### Crystals of space group P2/m that contain antimony: longitudinal speed of sound, lattice parameter b, Poisson's ratio and Young's modulus

This entry collects the longitudinal speed of sound, lattice parameter b, Poisson's ratio and Young's modulus of 6 crystals of space group P2/m that contain antimony. All values come from PBEsol calculations run in the unnamed plane-wave code.

| crystal | longitudinal speed of sound (km/s) | b (Å) | Poisson's ratio | Young's modulus (GPa) |
|---|---|---|---|---|
| SrEuMg4Sb4 | 4.080 | 4.6943 | 0.2283 | 67.90 |
| SrCaMg4Sb4 | 4.348 | 4.6730 | 0.2312 | 67.06 |
| Li2YSbSe4 | 3.983 | 4.0092 | 0.2483 | 66.55 |
| BaSrMg4Sb4 | 4.139 | 4.7328 | 0.2304 | 64.81 |
| Li2YSbTe2Se2 | 3.616 | 4.1602 | 0.2473 | 57.53 |
| Li2YSbTe4 | 3.393 | 4.2779 | 0.2507 | 53.17 |

- Crystals with a larger lattice parameter b tend to have a lower Poisson's ratio, though the trend is not strict.
- Not every pair follows it, however. For BaSrMg4Sb4 the lattice parameter b is 4.7328 Å and for SrEuMg4Sb4 it is 4.6943 Å, so BaSrMg4Sb4 has the larger lattice parameter b, but its Poisson's ratio of 0.2304 is higher than the 0.2283 found for SrEuMg4Sb4.
- Of the crystals in the table, BaSrMg4Sb4 has the largest lattice parameter b, at 4.7328 Å, and Li2YSbSe4 has the smallest, at 4.0092 Å.